Below are 8 films that contain aluminium with their surface energy, electron affinity and minimum direct gap. The values come from PBE calculations in GPAW 26.7.0.

| crystal | crystal structure | film | surface energy (J/m²) | electron affinity (eV) | minimum direct gap (eV) |
|---|---|---|---|---|---|
| AlIn4P5(100) | I-4 | 9.3 Å | 0.9 | 3.34 | 1.15 |
| RbAlF4(100) | P4/mbm | 5.2 Å | 0.3 | 1.64 | 5.78 |
| Al2B3As5(100) | C2 | 4.1 Å | 1.0 | 4.28 | 0.25 |
| Al3As2N(100) | I-4m2 | 3.8 Å | 0.5 | 3.90 | 0.98 |
| AlGaSbAs(11-20) | P3m1 | 8.4 Å | 0.4 | 3.97 | 1.45 |
| AlAuC2N4(010) | C2/m | 7.9 Å | 0.1 | 3.34 | 2.31 |
| GaAlN2(100) | Pmn2_1 | 4.8 Å | 2.2 | 3.91 | 1.55 |
| Al2GaSbAs2(11-20) | P3m1 | 4.2 Å | 0.4 | 3.68 | 1.72 |

At 2.2 J/m², the surface energy of GaAlN2(100) is the highest in the table. That of AlAuC2N4(010), 0.1 J/m², is the lowest. Crystals with a larger minimum direct gap mostly have a lower surface energy. Compare GaAlN2(100) with Al3As2N(100): the minimum direct gap is 1.55 eV and 0.98 eV respectively, so GaAlN2(100) has the larger minimum direct gap, yet its surface energy is higher (2.2 J/m² against 0.5 J/m²).